### Calculated shear modulus, density and bulk modulus of crystals of space group Fmm2

Below we give the shear modulus, density and bulk modulus for 12 crystals of space group Fmm2, as calculated with MACE-MPA-0 in MACE.

```
crystal,shear modulus (GPa),density (g/cm³),bulk modulus (GPa)
Ta2W2CN3,132.4,15.61,342.6
Ta10Si3Ge3,128.0,13.56,251.2
CdRh2Pb3,26.6,11.82,77.0
Nb2WMo2,85.5,11.16,273.4
MnFe2CoB2,147.0,7.78,174.2
Fe3CoB2,152.1,7.71,233.3
Al8CoNiCu4Pt2,35.6,7.68,148.7
SrCuGe3,17.8,5.90,53.5
Si2Ge3Sn2C,21.3,5.07,59.9
SiSn3,12.9,4.82,40.9
Mg2Zn2TeSe2S,19.4,3.98,48.3
Si3Sn,20.1,3.34,58.8
```

The bulk modulus and the density follow a common trend: where the bulk modulus is higher, the density is usually higher too. Fe3CoB2 and CdRh2Pb3 illustrate a departure: the bulk modulus is 233.3 GPa for Fe3CoB2 and 77.0 GPa for CdRh2Pb3, but the density of Fe3CoB2 (7.71 g/cm³) is lower than that of CdRh2Pb3 (11.82 g/cm³). The 3 crystals that contain tin have a mean density of 4.41 g/cm³, and the remaining ones a mean density of 9.47 g/cm³. The table spans density values between 3.34 g/cm³, for Si3Sn, and 15.61 g/cm³, for Ta2W2CN3.